Niobium vacancies: maximum shift of a host atom, defect formation energy and outward shift of the neighbours

For 6 niobium vacancies, the maximum shift of a host atom, defect formation energy and outward shift of the neighbours were calculated with LDA using GPAW 26.7.0. The results are collected in the following table.

| crystal | crystal structure | defect | max. shift of a host atom (Å) | defect formation energy (eV) | mean outward shift of neighbours (Å) |
|---|---|---|---|---|---|
| NbWS4 | – | Nb vacancy, sheet, cell of 35 atoms | 0.13 | 7.26 | −0.07 |
| NbAlRu2 | Heusler | Nb vacancy, cell of 31 atoms | 0.05 | 4.63 | 0.00 |
| Nb3Ge | Pm-3n | Nb vacancy, cell of 31 atoms | 0.17 | 1.99 | 0.00 |
| Ta2NbC3 | P-3m1 | Nb vacancy, cell of 23 atoms | 0.10 | 4.98 | 0.03 |
| NbSiC2 | P6_3mc | Nb vacancy, cell of 31 atoms | 0.10 | 3.89 | 0.09 |
| TiNbO4 | Cmmm | Nb vacancy, cell of 23 atoms | 0.24 | 5.65 | 0.12 |

Of the crystals in the table, the Nb vacancy in NbWS4 has the highest defect formation energy (7.26 eV) and the Nb vacancy in Nb3Ge the lowest (1.99 eV). Within this set, the maximum shift of a host atom shows no evident dependence on the defect formation energy.

Only neutral defects are considered, and the pure elements serve as the reservoir for the atoms exchanged.